This table lists the Young's modulus, elastic constant C13 and mean nearest-neighbour distance of 8 crystals of space group P4/mmm. We calculate all values with PBEsol in the unnamed code.

```
crystal,Young's modulus (GPa),C13 (GPa),mean nearest-neighbour distance (Å)
InMo3,201,150,2.7333
Hf2AlCu,147,106,2.8197
BaSrBiCl,40,6,3.2998
CoRuMo2,336,227,2.6263
Ba2YNbO6,197,63,2.2073
NiPd2Sn,193,142,2.7472
Al6CuW,77,85,2.7111
NiAu2Sn,69,131,2.8094
```

The data show a tendency for the Young's modulus to follow the elastic constant C13, so crystals with a higher elastic constant C13 mostly show a higher Young's modulus. The tendency does not hold for NiAu2Sn and Ba2YNbO6. Although NiAu2Sn has a higher elastic constant C13 (131 GPa, against 63 GPa for Ba2YNbO6), its Young's modulus of 69 GPa is lower than the 197 GPa of Ba2YNbO6.